Point defects in crystals that contain sulfur: calculated distance to the site's neighbours and density of states near the Fermi level

The table below gives distance to the site's neighbours and density of states near the Fermi level for 9 point defects in crystals that contain sulfur. All values were obtained from LDA calculations carried out in Quantum ESPRESSO.

| crystal | crystal structure | defect | mean distance to neighbours (Å) | DOS within 0.4 eV of the Fermi level (states/eV per atom) |
|---|---|---|---|---|
| HfWS4 | P-6m2 | 25% P | 2.692 | 0.259 |
| FeS | – | 5.56% Au, sheet | 2.397 | 0.487 |
| TaS2 | – | 25% In, sheet | 2.553 | 0.351 |
| Nb2CS2 | – | In-doped, sheet, cell of 35 atoms | 2.470 | 0.247 |
| CuS | Cmcm | 16.7% P | 2.194 | 0.402 |
| NiS | NiAs type | 16.7% Cu | 2.416 | 0.649 |
| MnZnS2 | P4/mmm | Cu-doped, cell of 32 atoms | 2.479 | 0.383 |
| Ti2SeS | Pmm2 | Br-doped, +1.2% biaxial strain in the (010) plane, cell of 32 atoms | 2.549 | 0.365 |
| Ni3S2 | R32 | 25% Cl, −3% biaxial strain in the (0001) plane | 2.278 | 0.546 |

- The density of states near the Fermi level ranges from 0.247 states/eV per atom for In-doped Nb2CS2 to 0.649 states/eV per atom for NiS with 16.7% Cu.
- Crystals with a higher density of states near the Fermi level tend to have a smaller distance to the site's neighbours, although the trend is not strict.
- Compared with CuS with 16.7% P, NiS with 16.7% Cu has a higher density of states near the Fermi level (0.649 states/eV per atom versus 0.402 states/eV per atom) but a distance to the site's neighbours that is larger (2.416 Å versus 2.194 Å), contrary to the general tendency.
- One more departure from the trend concerns TaS2 with 25% In and In-doped Nb2CS2, where the crystal with the higher density of states near the Fermi level, TaS2 with 25% In at 0.351 states/eV per atom against 0.247 states/eV per atom, does not have the expected distance to the site's neighbours: its value of 2.553 Å is larger than the 2.470 Å found for In-doped Nb2CS2.